**Band gap and formation energy of crystals of space group Cm**

Calculated values of band gap and formation energy for 10 crystals of space group Cm follow. All runs used PBE in the unnamed plane-wave code.

```json
[
  {"crystal": "Ta3Se3S", "band gap (eV)": 0.00, "formation energy (eV/atom)": -0.6915},
  {"crystal": "Mg5ZnAl3GaO12", "band gap (eV)": 2.83, "formation energy (eV/atom)": -2.4710},
  {"crystal": "GeSnSb2Te5", "band gap (eV)": 0.00, "formation energy (eV/atom)": -0.1088},
  {"crystal": "Al3Ga2InN6", "band gap (eV)": 1.86, "formation energy (eV/atom)": -0.7652},
  {"crystal": "Ge3Sn", "band gap (eV)": 0.00, "formation energy (eV/atom)": 0.0354},
  {"crystal": "Zn3Hg2PbSe6", "band gap (eV)": 1.00, "formation energy (eV/atom)": -0.4558},
  {"crystal": "Sc2Al3BN6", "band gap (eV)": 2.55, "formation energy (eV/atom)": -1.1575},
  {"crystal": "SrTa2NbC6", "band gap (eV)": 0.00, "formation energy (eV/atom)": 0.1054},
  {"crystal": "Sn5SbAs6", "band gap (eV)": 0.00, "formation energy (eV/atom)": 0.0168},
  {"crystal": "WMoN2", "band gap (eV)": 0.00, "formation energy (eV/atom)": -0.2888}
]
```

- SrTa2NbC6 has the highest formation energy in the table (0.1054 eV/atom), and Mg5ZnAl3GaO12 has the lowest (−2.4710 eV/atom).
- Formation energy and band gap mostly move in opposite directions here.
- Zn3Hg2PbSe6 runs against this: its formation energy is higher than that of Ta3Se3S (−0.4558 eV/atom against −0.6915 eV/atom), but its band gap is larger (1.00 eV against 0.00 eV).
- Averaged over the 3 crystals that contain aluminium, the formation energy is −1.4646 eV/atom. The remaining crystals average −0.1982 eV/atom.